**Calculated quasiparticle mass enhancement and Sommerfeld coefficient for crystals that contain niobium**

14 crystals that contain niobium with their quasiparticle mass enhancement and Sommerfeld coefficient, calculated with PBEsol+DMFT in w2dynamics 1.1.5 on the bands of Quantum ESPRESSO 7.5. Structures were relaxed beforehand with r2SCAN. The calculations assume a paramagnet at 600 K.

| crystal | mass enhancement | Sommerfeld coefficient γ (mJ/(K²·mol of atoms)) |
|---|---|---|
| ZrTa8Nb (P-1) | 1.01 | 3.794 |
| NbC (WC type) | 1.08 | 2.160 |
| NbRh (P4/mmm) | 1.13 | 2.136 |
| HfNbIr6 (Fm-3m) | 1.00 | 1.272 |
| NbAl5Pt2 (I4/mmm) | 1.07 | 1.234 |
| NbAl5Co4 (P4/mmm) | 1.36 | 1.231 |
| Hf2NbVN4 (Cm) | 1.48 | 0.940 |
| NbB2 (I4_1/amd) | 1.06 | 0.828 |
| TiNbAlC (P-3m1) | 1.09 | 0.723 |
| TaNbCN (R3m) | 1.05 | 0.689 |
| Nb3CN2 (Amm2) | 1.06 | 0.573 |
| Ta5NbC3 (P31m) | 1.02 | 0.566 |
| ScNbC2 (R-3m) | 1.01 | 0.365 |
| NbAs2 (C2/m) | 1.06 | 0.183 |

Of all entries, Hf2NbVN4 has the largest quasiparticle mass enhancement and HfNbIr6 the smallest quasiparticle mass enhancement, with 1.48 and 1.00. Sommerfeld coefficient shows no clear dependence on quasiparticle mass enhancement among these crystals. Similar quasiparticle mass enhancement, different Sommerfeld coefficient: ZrTa8Nb has 1.01 and 3.794 mJ/(K²·mol of atoms), HfNbIr6 has 1.00 and 1.272 mJ/(K²·mol of atoms).